Using r2SCAN in VASP, we obtain the distance to the site's neighbours, density of states near the Fermi level and change in volume per atom of 13 point defects in crystals that contain boron. The table below lists the results.

| crystal | crystal structure | defect | mean distance to neighbours (Å) | DOS within 0.4 eV of the Fermi level (states/eV per atom) | change in volume (%) |
|---|---|---|---|---|---|
| VB2 | P6/mmm | P-doped, cell of 24 atoms | 1.862 | 0.43 | 4.06 |
| HfB2 | P6/mmm | 12.5% Mg | 2.503 | 0.12 | -0.28 |
| AlMoB | Cmcm | Sn-doped, cell of 30 atoms | 2.482 | 0.23 | 1.90 |
| Ru2B3 | P6_3/mmc | 5.56% C | 1.810 | 0.23 | -0.17 |
| V5SiB2 | I4/mcm | 10% Nb | 2.579 | 0.46 | 3.41 |
| Ni2B | I4/mcm | Cu-doped, cell of 24 atoms | 2.463 | 0.58 | 0.57 |
| Ta5B6 | Cmmm | 8.33% N | 2.087 | 0.26 | 1.30 |
| WB2 | P6_3/mmc | 12.5% N | 1.711 | 0.30 | 2.63 |
| ThOs2B2 | Fddd | 12.5% Ir | 2.155 | 0.34 | 0.02 |
| OsB2 | Pmmn | 25% C | 1.595 | 0.18 | -0.43 |
| YB6 | Pm-3m | 16.7% C | 1.640 | 0.23 | -3.28 |
| LaB6 | Pm-3m | Sr-doped, cell of 28 atoms | 3.059 | 0.11 | 0.44 |
| YRu3B2 | P6/mmm | 25% P | 2.275 | 0.51 | 4.82 |

Where the density of states near the Fermi level is higher, the change in volume per atom is mostly larger too. An exception is ThOs2B2 with 12.5% Ir: its density of states near the Fermi level of 0.34 states/eV per atom is higher than that of Sn-doped AlMoB (0.23 states/eV per atom), while its change in volume per atom of 0.02 % is smaller than that of Sn-doped AlMoB (1.90 %). The change in volume per atom is largest for YRu3B2 with 25% P, at 4.82 %, and smallest for YB6 with 16.7% C, at -3.28 %.